This section treats 7 fluorine vacancies. The table gives their outward shift of the neighbours, gap between filled and empty levels and maximum atomic spin moment, each computed with PBEsol in VASP.

```
crystal    crystal structure                                                                defect  mean outward shift of neighbours (Å)  gap between filled and empty levels (eV)  max. spin moment of an atom (μB)
MnNi3F8                 P2/m                             F vacancy (site 4 of 4), cell of 23 atoms                                -0.022                                       0.4                             4.448
VF2                   rutile  F vacancy, +0.5% biaxial strain in the (001) plane, cell of 23 atoms                                -0.093                                       0.0                             2.797
Cs2HfF6                P-3m1                                           F vacancy, cell of 26 atoms                                 0.043                                       0.9                             0.266
KBe2BO3F2                R32                                           F vacancy, cell of 35 atoms                                 0.073                                       0.6                             0.153
PbF2                    Pnma                             F vacancy (3-fold site), cell of 23 atoms                                -0.062                                       0.2                             0.153
CaF2                  I4/mmm  F vacancy, +1.5% biaxial strain in the (001) plane, cell of 23 atoms                                 0.021                                       0.6                             0.043
SrCaF4                  R-3m                            F vacancy (10-fold site), cell of 23 atoms                                 0.001                                       0.5                             0.041
```

Crystals with a larger outward shift of the neighbours mostly have a larger gap between filled and empty levels as well. Compare the F vacancy in KBe2BO3F2 with the F vacancy in Cs2HfF6. The outward shift of the neighbours of the F vacancy in KBe2BO3F2 is larger (0.073 Å against 0.043 Å), while its gap between filled and empty levels is smaller (0.6 eV against 0.9 eV). The F vacancy in Cs2HfF6 shows the largest gap between filled and empty levels in the table (0.9 eV), while the F vacancy in VF2 shows the smallest (0.0 eV).